For 16 crystals of space group P3m1, the density and mean nearest-neighbour distance given below were calculated with PET-OMat-S using UPET. Mean atomic masses in the table follow from the formulas and are not outputs of the calculations.

| crystal | mean atomic mass (u) | density (g/cm³) | mean nearest-neighbour distance (Å) |
|---|---|---|---|
| Ge2Sn | 87.99 | 5.2 | 2.59 |
| Ga2InBAs4 | 70.60 | 5.2 | 2.37 |
| La2Zn3NiPd3Ge3 | 89.15 | 8.1 | 2.71 |
| Nb3Co2NiSi3 | 59.95 | 6.5 | 2.39 |
| ZnSnPbSe3 | 104.70 | 5.3 | 2.69 |
| Zn2TeS | 72.60 | 4.9 | 2.45 |
| Mn3CuAg2 | 74.02 | 8.4 | 2.65 |
| Ge5Sn2Pb | 100.97 | 5.7 | 2.58 |
| TiTaNb4N6 | 57.04 | 8.7 | 2.18 |
| GePbC | 97.28 | 7.9 | 2.19 |
| GaIn2AsP2 | 72.71 | 4.7 | 2.50 |
| ZnCd5Te6 | 116.09 | 5.5 | 2.82 |
| Pt7Rh3 | 167.43 | 18.2 | 2.74 |
| GaIn3As4 | 89.23 | 5.2 | 2.61 |
| MnFeCo4Ni2 | 57.99 | 8.8 | 2.47 |
| Zn6TeSeS4 | 60.59 | 4.5 | 2.39 |

Pt7Rh3 shows the highest density in the table (18.2 g/cm³), while Zn6TeSeS4 shows the lowest density (4.5 g/cm³). No consistent trend connects the density with the mean nearest-neighbour distance in this table.